Listed here are 9 crystals that contain gallium with their volume per atom and formation energy, as calculated with PBEsol in GPAW. The column of mean atomic mass needs no calculation, since the formula fixes it.

```
crystal,volume per atom (Å³),mean atomic mass (u),formation energy (eV/atom)
AlGa2Ag3S6 (P31c),18.294,56.9,-0.53
Al5Ga2As7 (C2),22.984,57.1,-0.39
Al2GaIn2As5 (Cm),24.845,72.8,-0.31
NaGa2CdPd (P4/nmm),20.600,76.3,-0.25
BaSrAlGa3 (P3m1),27.212,76.9,-0.42
CsRbGa6 (Cm),25.186,79.6,-0.18
Al3GaSb4 (P-43m),28.971,79.7,-0.12
Zr5GaSn3 (P6_3/mcm),20.717,98.0,-0.75
AlGaIn4Sb4As2 (Cm),30.163,99.4,-0.13
```

I find the largest volume per atom for AlGaIn4Sb4As2 and the smallest for AlGa2Ag3S6, at 30.163 Å³ and 18.294 Å³ respectively. On the whole, the volume per atom is larger where the formation energy is higher. Compare NaGa2CdPd and BaSrAlGa3. Although the formation energy of NaGa2CdPd (-0.25 eV/atom) is higher than that of BaSrAlGa3 (-0.42 eV/atom), the volume per atom of NaGa2CdPd (20.600 Å³) is smaller than that of BaSrAlGa3 (27.212 Å³).